Calculated minimum direct gaps of 9 crystals of space group P-4m2 are given below. Method: r2SCAN. Program: VASP 6.6.1. All crystal structures come from a prior relaxation with PBEsol. Unlike the other values, the mean atomic mass is not computed. It is derived from the formula.

```
crystal        minimum direct gap (eV)  mean atomic mass (u)
Pb2TeSe                          0.940                155.24
AlGa3Sb2As2                      0.771                 78.69
CdHgS2                           0.653                 94.28
ZrHfS4                           1.218                 66.33
CdZnS2                           1.987                 60.48
Li4Ti2SiPbO10                    2.490                 28.82
NbBiO4                           1.075                 60.98
ZrHf3O8                          4.921                 62.89
AlBN2                            3.613                 16.45
```

Of the crystals listed, ZrHf3O8 has the largest minimum direct gap and CdHgS2 the smallest. As a tendency, mean atomic mass is lower in crystals whose minimum direct gap is larger. ZrHf3O8 and CdZnS2 depart from this. The minimum direct gap of ZrHf3O8 is larger (4.921 eV against 1.987 eV), but its mean atomic mass is higher (62.89 u against 60.48 u).